### Calculated distance to the site's neighbours and substitution energy of silicon-doped crystals

Here we have 10 silicon-doped crystals. For each one the table gives the distance to the site's neighbours and substitution energy. These are calculated values, from SevenNet-l3i5 runs in SevenNet.

```
crystal,crystal structure,defect,mean distance to neighbours (Å),substitution energy (eV)
Ga2O3,C2/m,"Si-doped, cell of 30 atoms",1.67,-1.35
C,–,"Si-doped, sheet, cell of 32 atoms",1.69,3.20
AlTlF4,I4/mcm,"Si-doped, cell of 24 atoms",1.72,2.88
AlBN2,P-4m2,"Si-doped, cell of 32 atoms",1.76,0.46
ZnS,zinc blende,"Si-doped, cell of 32 atoms",2.23,2.18
CuAg2PSe4,I-4,"Si-doped, cell of 40 atoms",2.32,-1.09
GaAlAs2,R3m,"Si-doped, cell of 28 atoms",2.42,0.84
Hf2InC,P6_3/mmc,"Si-doped, cell of 32 atoms",2.50,2.01
AlRu,CsCl type,"Si-doped, cell of 32 atoms",2.54,-0.42
AlAs,rock salt,"Si-doped, cell of 54 atoms",2.58,1.23
```

Start with the extremes. Si-doped AlAs has the largest distance to the site's neighbours in the table, at 2.58 Å. Si-doped Ga2O3 has the smallest, at 1.67 Å. In this table, knowing the substitution energy of a crystal tells you little about its distance to the site's neighbours. The two are not clearly linked.